### Lattice parameter c, lattice parameter b, Young's modulus and minimum optical phonon frequency in a set of crystals of space group Cm that contain nitrogen

Using SevenNet with SevenNet-l3i5+D3(BJ), we calculated the lattice parameter c, lattice parameter b, Young's modulus and minimum optical phonon frequency for 6 crystals of space group Cm that contain nitrogen. The table shows what came out.

\begin{tabular}{lrrrr}
\hline
crystal & c (Å) & b (Å) & Young's modulus (GPa) & min. optical phonon at Γ (cm⁻¹) \\
\hline
Sc3AlInN5 & 7.68 & 3.142 & 297.4 & 131.12 \\
Al2GaB3N6 & 8.48 & 2.692 & 213.0 & 102.69 \\
Sc3AlIn2N6 & 9.00 & 3.184 & 265.3 & 100.74 \\
ZrHf3N4Cl4 & 6.20 & 3.580 & 70.2 & 89.05 \\
AlGa2As3N6 & 8.22 & 3.098 & 105.1 & 88.58 \\
Y3AlGa2N6 & 8.09 & 3.501 & 106.5 & 85.28 \\
\hline
\end{tabular}

The Young's modulus and the minimum optical phonon frequency mostly rise together here. Not every pair fits. Y3AlGa2N6 has a Young's modulus of 106.5 GPa and ZrHf3N4Cl4 one of 70.2 GPa, so the Young's modulus of Y3AlGa2N6 is higher, but the minimum optical phonon frequency of Y3AlGa2N6 is lower: 85.28 cm⁻¹, compared with 89.05 cm⁻¹ for ZrHf3N4Cl4. Sc3AlInN5 has the highest minimum optical phonon frequency here, 131.12 cm⁻¹, while Y3AlGa2N6 has the lowest minimum optical phonon frequency, 85.28 cm⁻¹.